### Results for crystals of space group Ibam that contain arsenic: volume per atom, lattice parameter c and formation energy

For 12 crystals of space group Ibam that contain arsenic, the table shows volume per atom, lattice parameter c and formation energy. These are results of PBE calculations run in VASP 6.6.1. Mean atomic mass is taken from the formula rather than calculated. Not all of these crystals need be possible to make. Some of them exist only on paper, and calculations like these cannot tell which.

```
crystal      volume per atom (Å³)  c (Å)  formation energy (eV/atom)  mean atomic mass (u)
Nb4V2As5                    16.22  5.100                      −0.447                    77
Sm2Fe3As4                   17.55  5.574                      −0.708                    85
Ba2Fe3As4                   23.13  5.701                      −0.595                    82
Ba2Mn2CuAs4                 23.51  5.975                      −0.616                    83
Na3VAs2                     23.55  6.027                      −0.395                    45
Ba2Ni3As2P2                 20.14  6.028                      −0.734                    74
Nd2FeAs2                    23.50  6.058                      −0.944                    99
K2VPbAs2                    30.36  6.276                      −0.261                    81
Ba2FeAs2                    30.05  6.338                      −0.791                    96
K2NaAlAs2                   28.00  6.527                      −0.575                    46
K2NaMnAs2                   28.29  6.587                      −0.381                    51
NaAlHg2As2                  25.67  7.075                      −0.163                   100
```

Crystals with a larger volume per atom mostly have a larger lattice parameter c as well. Not every pair follows the tendency. K2VPbAs2 has a larger volume per atom than NaAlHg2As2 (30.36 Å³ and 25.67 Å³), but its lattice parameter c is smaller (6.276 Å and 7.075 Å). Among the crystals, the 4 that contain sodium average 6.554 Å in lattice parameter c. The others average 5.881 Å.